The density and Drude plasma energy of 9 crystals of space group Pnnm are tabulated below. I obtained them from calculations with PBEsol, carried out in VASP 6.6.1.

```
crystal  density (g/cm³)  Drude plasma energy (eV)
W2C                17.05                       6.3
Ta2C               15.23                       3.4
Hf2N               13.72                       4.0
PtGe2              10.82                       4.3
PtSn2              10.54                       5.9
Mo2C                9.25                       6.1
PtSi2               8.83                       4.1
Nb2C                8.01                       4.1
Zr2N                6.91                       4.0
```

Knowing the Drude plasma energy of a crystal in this set tells me little about its density.